Below are 10 crystals of three elements. The columns give their minimum direct gaps. These values come from LAK calculations in VASP. The structures used here come from a relaxation with PBEsol. The column for mean atomic mass needs no calculation. It follows directly from the formula.

| crystal | structure | minimum direct gap (eV) | mean atomic mass (u) |
|---|---|---|---|
| Si3GeO8 | Immm | 5.016 | 24 |
| Sc2AlN3 | C2/c | 2.243 | 26 |
| Mg2Zn3O5 | R3m | 2.067 | 32 |
| NaInO2 | R-3m | 2.960 | 42 |
| Y4GaN5 | R-3m | 1.688 | 50 |
| NaAgCl2 | R-3m | 3.501 | 50 |
| Mg4Sb2O | I4/mmm | 1.160 | 51 |
| GaInN2 | R3m | 0.880 | 53 |
| Zn7Se2S5 | I-4m2 | 2.888 | 55 |
| ZrHfO4 | Pmmm | 4.250 | 56 |

In this table, the minimum direct gap and the mean atomic mass show no clear relation. 3 crystals contain nitrogen. Their mean minimum direct gap is 1.604 eV. The mean for the others is 3.120 eV. Si3GeO8 has the largest minimum direct gap in the table, at 5.016 eV. GaInN2 has the smallest, at 0.880 eV.